**Calculated mean nearest-neighbour distance, density, shear modulus and elastic constant C11 for crystals that contain germanium**

For 11 crystals that contain germanium we computed the mean nearest-neighbour distance, density, shear modulus and elastic constant C11 with MACE-MPA-0 in MACE, and the results are collected in the table.

```
crystal              mean nearest-neighbour distance (Å)  density (g/cm³)  shear modulus (GPa)  C11 (GPa)
MnIrGe2 (P6/mmm)                                  2.5243           10.013                   68     253.03
RuGe (P2_13)                                      2.4742            9.859                   87     246.25
Ti3NiPt2Ge3 (I-4m2)                               2.5299            8.711                   54     224.20
HfCo6Si3Ge3 (P-6m2)                               2.3996            8.424                  103     323.61
GeBiSbTe4 (R3m)                                   3.0071            6.923                    8      54.76
ZrTiGe (P-62m)                                    2.6897            6.514                   79     241.90
Ge2SnPb (R3m)                                     2.6846            6.451                   14      59.06
ZrHfGeSnO6 (R3m)                                  2.0505            6.161                   41     215.53
BaCaGe2O6 (P4/mmm)                                2.0781            5.928                  104     255.72
SrTi2GeO6 (P4/mmm)                                2.1185            4.846                   84     289.29
GeO2 (P3_221)                                     1.7625            4.031                   26      62.63
```

The elastic constant C11 and the shear modulus broadly move together here. Where the elastic constant C11 is higher, the shear modulus is mostly higher too. The tendency does not hold for MnIrGe2 and RuGe. The elastic constant C11 of MnIrGe2 is higher, 253.03 GPa compared with 246.25 GPa, but its shear modulus, 68 GPa, is lower than that of RuGe, 87 GPa. Sorted from the highest elastic constant C11 to the lowest elastic constant C11, the list starts with HfCo6Si3Ge3 at 323.61 GPa and ends with GeBiSbTe4 at 54.76 GPa. Calculations of this kind do not tell us whether all of these crystals can actually be made. Some of them exist only on paper.